Ionisation energy, band gap and electron affinity, calculated with LDA in CP2K 2026.2, for 17 films that contain oxygen. Values are below. Crystal structures: relaxed with PBE first. The values here were calculated on those.

| crystal | crystal structure | film | ionisation energy (eV) | band gap (eV) | electron affinity (eV) |
|---|---|---|---|---|---|
| Al2O3(100) | Pbcn | 10.6 Å | 6.40 | 4.0 | 2.44 |
| La2O3(0001) | P-3m1 | 18.5 Å | 5.92 | 3.8 | 2.08 |
| LaBO3(010) | P2_1/m | 10.3 Å | 6.61 | 3.8 | 2.79 |
| ScAlO3(11-20) | R3c | 10.2 Å | 7.02 | 3.8 | 3.26 |
| LaOF(110) | half-Heusler | 6.1 Å | 4.73 | 3.5 | 1.23 |
| La2MgTiO6(010) | P2_1/c | 8.5 Å | 6.07 | 3.0 | 3.11 |
| ScGaO3(11-20) | R-3 | 7.8 Å | 6.94 | 2.9 | 4.03 |
| ScInO3(0001) | R-3 | 9.7 Å | 6.66 | 2.7 | 3.98 |
| LaAl2BiO6(100) | I-42m | 8.1 Å | 6.29 | 2.1 | 4.14 |
| TiO2(001) | I4_1/amd | 4.9 Å | 6.41 | 1.6 | 4.78 |
| ScZnInO4(11-20) | R3m | 5.2 Å | 5.76 | 1.5 | 4.24 |
| SnSiO4(010) | Cmmm | 6.5 Å | 8.03 | 1.4 | 6.62 |
| AlInO3(11-20) | R3c | 5.2 Å | 6.75 | 1.4 | 5.37 |
| In2O3(0001) | R-3c | 4.9 Å | 6.10 | 1.1 | 5.04 |
| LaInCu2O4(010) | C2/m | 5.5 Å | 4.34 | 0.9 | 3.43 |
| YCrO3(100) | Pnma | 11.2 Å | 4.41 | 0.4 | 4.04 |
| Ag2O(111) | Pn-3m | 11.1 Å | 5.55 | 0.3 | 5.27 |

Crystals with a larger electron affinity mostly have a smaller band gap. Not without exceptions. One case that does not fit: TiO2(001) against LaInCu2O4(010). The electron affinity of TiO2(001) is larger (4.78 eV against 3.43 eV). Its band gap is larger (1.6 eV against 0.9 eV). SnSiO4(010) and YCrO3(100) are another exception. SnSiO4(010) has the larger electron affinity (6.62 eV against 4.04 eV), but its band gap is larger (1.4 eV against 0.4 eV). ScInO3(0001) and YCrO3(100) have nearly the same electron affinity (3.98 eV and 4.04 eV). Their band gaps differ clearly: 2.7 eV and 0.4 eV.